The values in the table are not measured but calculated: density and band gap for 14 crystals that contain arsenic, obtained with r2SCAN in VASP 6.6.1. Unlike the other columns, the mean atomic mass comes straight from the formula and not from the calculations.

\begin{tabular}{lrrr}
\hline
crystal & density (g/cm³) & mean atomic mass (u) & band gap (eV) \\
\hline
PtAs3 (Cu3Au type) & 9.9 & 105 & 0.00 \\
NbAs (I4\_1md) & 7.9 & 84 & 0.00 \\
B2BiAs (P-4m2) & 7.5 & 76 & 0.49 \\
LaLuAs2 (P4/mmm) & 7.3 & 116 & 0.00 \\
InAs (rock salt) & 6.8 & 95 & 0.00 \\
InAs (zinc blende) & 5.5 & 95 & 0.08 \\
InB3As4 (I-42m) & 5.5 & 56 & 0.77 \\
CdGeAs2 (I-42d) & 5.5 & 84 & 0.08 \\
Ga3BAs4 (P-43m) & 5.3 & 65 & 0.80 \\
Ga3BAs4 (Cm) & 5.3 & 65 & 0.67 \\
GaB3As4 (P-43m) & 5.3 & 50 & 0.72 \\
Ga3As2P (P3m1) & 4.9 & 65 & 1.28 \\
Ga4AsP3 (P-4m2) & 4.5 & 56 & 1.71 \\
B6As (R-3m) & 3.6 & 20 & 2.88 \\
\hline
\end{tabular}

If we order the crystals by density, the band gap mostly falls along the list. Check B2BiAs and InAs (rock salt) for yourself. B2BiAs has the higher density (7.5 g/cm³, against 6.8 g/cm³ for InAs (rock salt)), yet its band gap (0.49 eV) is larger than that of InAs (rock salt) (0.00 eV).